Computed work function and density of states near the Fermi level for single layers

The following table holds calculated work function and density of states near the Fermi level for 15 single layers. The unnamed code was used with r2SCAN for all of them. The crystal structures were relaxed beforehand with PBE+D3(BJ).

```
crystal	work function (eV)	DOS within 0.2 eV of the Fermi level (states/eV per atom)
MoTe2	4.5	0.23
NbMoS4	6.2	0.45
TaSnSe4	5.4	0.40
WTe2	4.5	0.15
ZrTi2SnTe8	5.0	0.36
VSnS4	6.3	0.33
ZrSnSe4	6.1	0.16
ReMo4S10	4.4	0.32
ReMoS4	4.6	0.48
NbS2	5.4	0.58
NbMoSe4	5.6	0.61
NbWTe4	5.0	0.57
TiSe2	5.4	0.25
HfVS4	6.1	0.28
VS2	5.6	0.75
```

The work function ranges from 4.4 eV for ReMo4S10 to 6.3 eV for VSnS4. In this table the work function and the density of states near the Fermi level show no clear relation. The mean work function is 6.0 eV for the 3 crystals that contain vanadium. It is 5.2 eV for the others.